Here are 11 crystals that contain indium with their elastic constant C12 and volume per atom. The values come from MACE-MPA-0 calculations run in MACE.

```
crystal,structure,C12 (GPa),volume per atom (Å³)
Y2Ga5In,I4/mmm,26.49,20.64
In2SbP,P-4m2,28.38,31.19
InTlBi2,P4/mmm,32.39,31.09
LiInS2,P3m1,33.84,23.71
AlIn3SbP3,R3m,45.45,27.08
AlIn2P2N,P3m1,56.74,20.78
CaIn2Si2O8,P-3c1,69.30,15.32
AlInS3,R32,70.62,20.04
Mg2AlIn3O8,R-3m,100.16,12.32
GaInCu2Pd2,P-6m2,124.21,15.19
GaInPt4,P-6m2,216.26,16.28
```

On the whole, volume per atom goes down as elastic constant C12 goes up: where the elastic constant C12 is higher, the volume per atom tends to be smaller. AlIn3SbP3 and Y2Ga5In go against this. AlIn3SbP3 has the higher elastic constant C12 of the two (45.45 GPa against 26.49 GPa), yet its volume per atom is larger: 27.08 Å³ against 20.64 Å³.

Averaged over the 3 crystals that contain gallium, the elastic constant C12 is 122.32 GPa. For the rest it is 54.61 GPa. GaInPt4 has the highest elastic constant C12 in the table at 216.26 GPa, and Y2Ga5In the lowest at 26.49 GPa.